**Films with (110) faces, calculated band gap and electron affinity**

For 17 films with (110) faces, the band gap and electron affinity were calculated with TPSS in VASP and are given in the table. The geometries come from a prior relaxation with PBE.

```json
[
  {"crystal": "NbN(110)", "crystal structure": "I4_1md", "film": "7.2 Å", "band gap (eV)": 0.17, "electron affinity (eV)": 2.501},
  {"crystal": "HgSe(110)", "crystal structure": "zinc blende", "film": "11.1 Å", "band gap (eV)": 0.41, "electron affinity (eV)": 4.939},
  {"crystal": "InAs(110)", "crystal structure": "zinc blende", "film": "13.1 Å", "band gap (eV)": 0.59, "electron affinity (eV)": 4.286},
  {"crystal": "Li3Sb(110)", "crystal structure": "Fm-3m", "film": "4.6 Å", "band gap (eV)": 0.74, "electron affinity (eV)": 2.731},
  {"crystal": "Pb2TeS(110)", "crystal structure": "P4/mmm", "film": "12.6 Å", "band gap (eV)": 0.74, "electron affinity (eV)": 3.818},
  {"crystal": "RbAu(110)", "crystal structure": "CsCl type", "film": "14.8 Å", "band gap (eV)": 0.78, "electron affinity (eV)": 2.688},
  {"crystal": "GaSb(110)", "crystal structure": "zinc blende", "film": "4.4 Å", "band gap (eV)": 0.99, "electron affinity (eV)": 3.854},
  {"crystal": "Li3As(110)", "crystal structure": "Fm-3m", "film": "19.5 Å", "band gap (eV)": 1.32, "electron affinity (eV)": 2.634},
  {"crystal": "AlP(110)", "crystal structure": "zinc blende", "film": "11.7 Å", "band gap (eV)": 1.37, "electron affinity (eV)": 4.423},
  {"crystal": "In2Ge2O7(110)", "crystal structure": "C2/m", "film": "16.0 Å", "band gap (eV)": 1.63, "electron affinity (eV)": 5.778},
  {"crystal": "SiC(110)", "crystal structure": "zinc blende", "film": "13.9 Å, H-capped", "band gap (eV)": 1.65, "electron affinity (eV)": 3.450},
  {"crystal": "SnO2(110)", "crystal structure": "–", "film": "7 Å, Sn at the surface", "band gap (eV)": 1.65, "electron affinity (eV)": 5.159},
  {"crystal": "TiO2(110)", "crystal structure": "rutile", "film": "13.1 Å", "band gap (eV)": 2.16, "electron affinity (eV)": 5.252},
  {"crystal": "SiS2(110)", "crystal structure": "I-42d", "film": "13.4 Å", "band gap (eV)": 2.63, "electron affinity (eV)": 4.233},
  {"crystal": "V2Cd2O7(110)", "crystal structure": "C2/m", "film": "5.5 Å", "band gap (eV)": 2.63, "electron affinity (eV)": 4.623},
  {"crystal": "MgSiN2(110)", "crystal structure": "I-42d", "film": "9.8 Å", "band gap (eV)": 2.69, "electron affinity (eV)": 2.609},
  {"crystal": "Li2BrCl(110)", "crystal structure": "P4/mmm", "film": "5.3 Å", "band gap (eV)": 5.61, "electron affinity (eV)": 1.450}
]
```

Electron affinity does not follow band gap in any clear way across these crystals. The 4 crystals that contain oxygen have a mean electron affinity of 5.203 eV, the others one of 3.355 eV. The largest electron affinity in the table belongs to In2Ge2O7(110) (5.778 eV), the smallest to Li2BrCl(110) (1.450 eV).